# Change in volume per atom and distance to the site's neighbours across point defects in crystals that contain strontium

Tabulated are calculated change in volume per atom and distance to the site's neighbours (PET-OMat-S, UPET) for 14 point defects in crystals that contain strontium.

```
crystal	crystal structure	defect	change in volume (%)	mean distance to neighbours (Å)
SrLiTiH6	F-43m	Zn-doped, cell of 36 atoms	-1.433	1.869
Sr2MnFeO6	Fm-3m	Cr-doped, cell of 40 atoms	-0.162	1.877
SrTiO3	cubic perovskite	Nb-doped, cell of 40 atoms	1.532	1.999
BaSrTi2O6	R3m	16.7% N	0.893	2.046
BaSrScTaO6	F-43m	Pb-doped, cell of 40 atoms	2.151	2.179
Sr2GeO4	Ama2	La-doped, cell of 28 atoms	-0.397	2.293
Sr3CdF8	Pm-3m	Ca-doped, cell of 48 atoms	0.113	2.444
SrZrGa4Pd4	P4mm	Pt-doped, cell of 30 atoms	-0.004	2.579
SrMg2As2	P-3m1	16.7% In, −3% biaxial strain in the (0001) plane	1.571	2.737
Sr3V2O8	R-3m	8.33% In	0.353	2.829
SrCd	CsCl type	3.7% Zr	-1.804	3.144
SrTe	rock salt	Sb-doped, cell of 32 atoms	-0.070	3.299
BaSrPt2As2	P-3m1	Ca-doped, cell of 24 atoms	-1.992	3.411
SrClF	P4/nmm	Te-doped, cell of 24 atoms	4.824	3.455
```

The distance to the site's neighbours is largest for Te-doped SrClF, at 3.455 Å, and smallest for Zn-doped SrLiTiH6, at 1.869 Å. Across the table, the distance to the site's neighbours gives little indication of the change in volume per atom.